Nickel-doped crystals compared by distance to the site's neighbours and substitution energy

The table lists the distance to the site's neighbours and substitution energy of 9 nickel-doped crystals, calculated with r2SCAN+rVV10 in the unnamed plane-wave code.

```
crystal   crystal structure                      defect  mean distance to neighbours (Å)  substitution energy (eV)
Ti                      hcp  Ni-doped, cell of 36 atoms                           2.8331                      0.12
CuPt7                 Fm-3m  Ni-doped, cell of 32 atoms                           2.7015                     −0.05
AuSn              NiAs type  Ni-doped, cell of 32 atoms                           2.6916                     −0.11
Ru                      fcc  Ni-doped, cell of 27 atoms                           2.6675                      0.21
YGa5Co               P4/mmm  Ni-doped, cell of 28 atoms                           2.4626                     −0.23
LuRu2Si2             I4/mmm  Ni-doped, cell of 25 atoms                           2.4017                      2.65
FeSi              CsCl type  Ni-doped, cell of 32 atoms                           2.3843                      0.54
HgSe                 P3_221  Ni-doped, cell of 24 atoms                           2.3495                      0.98
VMoN2              P6_3/mmc  Ni-doped, cell of 32 atoms                           2.1419                      4.83
```

Of all entries, Ni-doped VMoN2 has the highest substitution energy, at 4.83 eV, and Ni-doped YGa5Co the lowest, at −0.23 eV. As the substitution energy rises, the distance to the site's neighbours mostly drops, though not in every case. Ni-doped Ti runs against this trend: its substitution energy is higher than that of Ni-doped YGa5Co (0.12 eV against −0.23 eV), yet its distance to the site's neighbours, at 2.8331 Å, is larger than the 2.4626 Å of Ni-doped YGa5Co. The defects are neutral, and their energies are for atoms exchanged with the pure elements.